## Mean nearest-neighbour distance and surface energy across a set of films with (010) faces that contain oxygen

Each row of the table is one of 10 films with (010) faces that contain oxygen. The columns hold mean nearest-neighbour distance and surface energy. These were obtained from calculations with MACE-MPA-0 in MACE.

| crystal | crystal structure | film | mean nearest-neighbour distance (Å) | surface energy (J/m²) |
|---|---|---|---|---|
| Mg3Zn2O5(010) | Immm | 8.6 Å | 2.126 | 0.7 |
| Ti2N2O(010) | Cmc2_1 | 6.0 Å | 1.827 | 1.2 |
| ThTi2O6(010) | C2/m | 7.6 Å | 1.899 | 0.7 |
| Ta2O5(010) | Pmmn | 6.5 Å | 1.936 | 0.7 |
| Mg2ZnCdO4(010) | Amm2 | 16.0 Å | 1.993 | 0.9 |
| Si2N2O(010) | Cmc2_1 | 8.2 Å | 1.653 | 2.0 |
| Al2O3(010) | Pbcn | 7.2 Å | 1.834 | 1.9 |
| ZrTiO4(010) | Pc | 14.9 Å | 1.932 | 0.9 |
| Y2HfSiO7(010) | Cm | 4.6 Å | 1.867 | 1.4 |
| Ge2N2O(010) | Cmc2_1 | 5.8 Å | 1.772 | 1.4 |

In this table, a larger mean nearest-neighbour distance tends to go with a lower surface energy. The tendency has exceptions. The tendency does not hold for every pair. For Mg2ZnCdO4(010), the mean nearest-neighbour distance is larger than for ThTi2O6(010) (1.993 Å and 1.899 Å), but the surface energy is higher (0.9 J/m² and 0.7 J/m²).